This table covers 10 films that contain indium. The columns give electron affinity, ionisation energy and band gap, calculated with PBEsol in VASP. These calculations start from structures relaxed with another method, LDA.

<table>
<tr><th>crystal</th><th>crystal structure</th><th>film</th><th>electron affinity (eV)</th><th>ionisation energy (eV)</th><th>band gap (eV)</th></tr>
<tr><td>ScIn3Te4(100)</td><td>I-42m</td><td>8.3 Å</td><td>4.452</td><td>5.039</td><td>0.6</td></tr>
<tr><td>In3As2P(100)</td><td>C2</td><td>18.9 Å</td><td>4.330</td><td>4.917</td><td>0.6</td></tr>
<tr><td>AlIn3As4(010)</td><td>Cm</td><td>10.5 Å</td><td>4.234</td><td>4.989</td><td>0.8</td></tr>
<tr><td>GaInN2(11-20)</td><td>P3m1</td><td>8.3 Å</td><td>4.581</td><td>5.382</td><td>0.8</td></tr>
<tr><td>Ga2InAs3(100)</td><td>Imm2</td><td>8.1 Å</td><td>3.983</td><td>4.928</td><td>0.9</td></tr>
<tr><td>AlGaInAs3(11-20)</td><td>P3m1</td><td>8.1 Å</td><td>4.081</td><td>5.102</td><td>1.0</td></tr>
<tr><td>InGaZnO4(11-20)</td><td>R3m</td><td>8.2 Å</td><td>4.529</td><td>5.994</td><td>1.5</td></tr>
<tr><td>AlInSbAs(11-20)</td><td>P3m1</td><td>4.3 Å</td><td>3.773</td><td>5.323</td><td>1.6</td></tr>
<tr><td>ScInCdO4(11-20)</td><td>R3m</td><td>8.5 Å</td><td>3.794</td><td>5.431</td><td>1.6</td></tr>
<tr><td>ScInO3(10-11)</td><td>R-3</td><td>13.2 Å</td><td>3.668</td><td>6.099</td><td>2.4</td></tr>
</table>

Of the crystals in the table, 3 contain oxygen. Mean band gap of this group: 1.8 eV. Mean band gap of the others: 0.9 eV. Where the band gap is larger, the ionisation energy is mostly higher too. Ga2InAs3(100) does not follow this. Its band gap is larger than that of ScIn3Te4(100), 0.9 eV against 0.6 eV. Yet its ionisation energy is lower: 4.928 eV against 5.039 eV. AlGaInAs3(11-20) and GaInN2(11-20) form a further exception. AlGaInAs3(11-20) has the larger band gap (1.0 eV, with 0.8 eV for GaInN2(11-20)). Its ionisation energy is nevertheless lower (5.102 eV, with 5.382 eV for GaInN2(11-20)).